# Worked example with crystals that contain silver: density, minimum direct gap, effective hole mass and formation energy

Here we look at 18 crystals that contain silver. For each one, the table gives the density, minimum direct gap, effective hole mass and formation energy as calculated with PBEsol using VASP 6.6.1.

```
crystal                density (g/cm³)  minimum direct gap (eV)  hole mass (mₑ)  formation energy (eV/atom)
LiAl4Ag3O8 (C2)                   4.75                    1.402            4.17                       -2.12
LaAgSe2 (P2_12_12_1)              6.36                    1.600            0.78                       -1.24
CuAgO (Cmcm)                      7.83                    1.000            0.89                       -0.26
NaAgBr2 (P4/mmm)                  5.03                    2.512            0.57                       -1.02
AgGaS2 (P3m1)                     5.47                    1.075            0.53                       -0.41
ScAgS2 (R3m)                      4.49                    1.807            0.42                       -1.25
AgBr (rock salt)                  6.83                    2.578            0.49                       -0.38
Ba2LaAg5S6 (C2/m)                 5.94                    1.427            0.73                       -1.09
CsAgO (I4/mmm)                    5.41                    1.417            2.25                       -0.82
KCuAgI3 (Pmm2)                    5.05                    1.523            0.71                       -0.73
Cs2TiAg2S4 (P4_2/mcm)             4.56                    1.837            0.58                       -1.05
ZnAgPS4 (I-4)                     3.69                    2.382            0.72                       -0.39
Ag4Cl3F (P4/mmm)                  6.14                    1.899            0.64                       -0.53
AlCd2AgS4 (Pmn2_1)                4.46                    1.404            0.54                       -0.69
AgAuO (Cmme)                     10.39                    0.540            0.26                       -0.03
AgPN2 (I-42d)                     6.37                    2.663            1.30                       -0.19
NaAg3S2 (Ibam)                    5.04                    1.516            0.42                       -0.30
Cs2AgPCl6 (Fm-3m)                 3.92                    1.903            0.36                       -1.20
```

It is worth checking whether formation energy and effective hole mass are related. For these crystals, no clear link can be seen. Here is another way to group the data. Taking only the 4 crystals that contain oxygen, the mean effective hole mass is 1.89 mₑ. All the others give 0.63 mₑ. A quick scan shows that the effective hole mass ranges from 0.26 mₑ for AgAuO up to 4.17 mₑ for LiAl4Ag3O8.

These results do not tell us which of the crystals can be made. Some of them have only ever existed on paper.